## The volume per atom, band gap, formation energy and lattice parameter c of crystals of space group I4mm

What follows is a table of 6 crystals of space group I4mm, each given with its volume per atom, band gap, formation energy and lattice parameter c. None of these figures was measured: they come from calculations with revPBE, carried out in SIESTA 5.4.2.

```
crystal   volume per atom (Å³)  band gap (eV)  formation energy (eV/atom)    c (Å)
VMoO5                     16.9            0.0                     -1.9219   8.9613
TiWO5                     18.0            0.7                     -2.3119   9.3075
NbMoO5                    18.8            0.0                     -2.0693   9.3680
HfWO5                     19.9            1.5                     -2.4902   9.6959
ZrWO5                     20.2            1.3                     -2.4672   9.7740
SrZnOsO4                  13.6            0.0                     -1.3311  12.8555
```

The band gap increases without interruption in the series TiWO5 0.7 eV, ZrWO5 1.3 eV, HfWO5 1.5 eV, in which one element descends through its group. Broadly speaking, formation energy and band gap move in opposite directions in this table. Those 3 crystals that contain tungsten average 1.2 eV in band gap, while the remaining ones average 0.0 eV.

Because revPBE typically yields slightly larger volumes than measurement, its densities tend to be slightly underestimated.